PBEsol calculations in GPAW 26.7.0 give the surface energy, electron affinity, minimum direct gap and mean nearest-neighbour distance shown below for 10 films that contain calcium.

```
crystal           crystal structure    film  surface energy (J/m²)  electron affinity (eV)  minimum direct gap (eV)  mean nearest-neighbour distance (Å)
CaSeO4(001)                  I4_1/a  11.6 Å                   0.41                     4.1                      3.5                                 1.78
Ca2ZnN2(110)                 I4/mmm  10.0 Å                   0.66                     2.6                      1.1                                 2.04
CaF2(010)                      Pnma   7.1 Å                   0.57                     1.2                      6.7                                 2.24
CaCdF4(11-20)                  R-3m   5.7 Å                   0.64                     2.9                      4.0                                 2.27
Ca2Y2As2C(11-20)              P-6m2   4.2 Å                   0.71                     2.8                      0.3                                 2.55
CaS(001)                  rock salt   5.6 Å                   0.48                     2.4                      2.6                                 2.77
CaBr2(001)                     Pnnm   6.5 Å                   0.39                     2.1                      4.2                                 2.78
Ca2TeSe(11-20)                  R3m   7.1 Å                   0.41                     2.7                      2.3                                 2.81
CaSe(110)                 rock salt  12.5 Å                   0.87                     2.7                      1.9                                 2.87
SrCaSi(010)                    Pnma   9.8 Å                   0.79                     2.6                      0.4                                 2.98
```

Of all entries, CaSe(110) has the highest surface energy, at 0.87 J/m², and CaBr2(001) the lowest, at 0.39 J/m². Broadly, a crystal with a larger minimum direct gap has a lower surface energy. One case against the tendency is CaCdF4(11-20) versus Ca2TeSe(11-20): minimum direct gap 4.0 eV against 2.3 eV, but surface energy 0.64 J/m² against 0.41 J/m², so the surface energy of CaCdF4(11-20) is higher.